### Volume per atom, formation energy and density of crystals that contain sulfur

This table holds 7 crystals that contain sulfur. Each row gives the volume per atom, formation energy and density, calculated with PBE+D3(BJ) in GPAW.

```
crystal	structure	volume per atom (Å³)	formation energy (eV/atom)	density (g/cm³)
TiPb2Se2S4	P-3m1	22.4	-0.46	6.161
Sn4Te2Se3S3	P3m1	24.6	-0.16	5.983
ReMoS4	Pmma	17.0	-0.73	6.692
In4Te3S3	Cm	26.9	-0.42	5.802
NbMo3Se7S	P3m1	19.7	-0.75	6.799
NbReWS6	Cm	17.5	-1.00	6.923
Hf5Se8S2	P-3m1	23.7	-1.41	7.428
```

The table shows a trend. The formation energy is usually lower in crystals whose density is higher. In4Te3S3 has a density of 5.802 g/cm³ and a formation energy of -0.42 eV/atom. Sn4Te2Se3S3 has a higher density, 5.983 g/cm³. Its formation energy, -0.16 eV/atom, is nonetheless higher. This pair goes against the trend.